**Calculated densities for a set of crystals that contain tantalum**

For 9 crystals that contain tantalum, the densities given below were computed with Quantum ESPRESSO at the PBE level. Values of the mean atomic mass follow from the formula of each crystal and are not calculation results.

```
crystal     structure  mean atomic mass (u)  density (g/cm³)
TaNbCu2S6      Pmc2_1                    59            4.885
Na2TaNbO6        P4/m                    42            5.638
Ti2TaVSi4        Pmmm                    55            6.263
YTaO4            P2_1                    56            7.634
TaNbAg2O6         R-3                    59            7.822
Ta2Nb3C2N3       Amm2                    71           10.509
TaNb2N3          Cmcm                    68           10.553
Ta4PBr           P4mm                   139           11.661
Ta6PdPt        P4/mmm                   173           16.588
```

Crystals with a higher density tend to have a higher mean atomic mass. One departure from the trend concerns Ti2TaVSi4 and TaNbCu2S6: the density of Ti2TaVSi4 is higher (6.263 g/cm³ versus 4.885 g/cm³), yet its mean atomic mass (55 u) is lower than that of TaNbCu2S6 (59 u). The lower density of TaNbCu2S6 relative to Ti2TaVSi4, despite its heavier atoms, follows from the volume per atom: 20.166 Å³ for TaNbCu2S6 against 14.580 Å³ for Ti2TaVSi4.

A slight overestimation of volume is typical of PBE, which leads to densities marginally below measured values.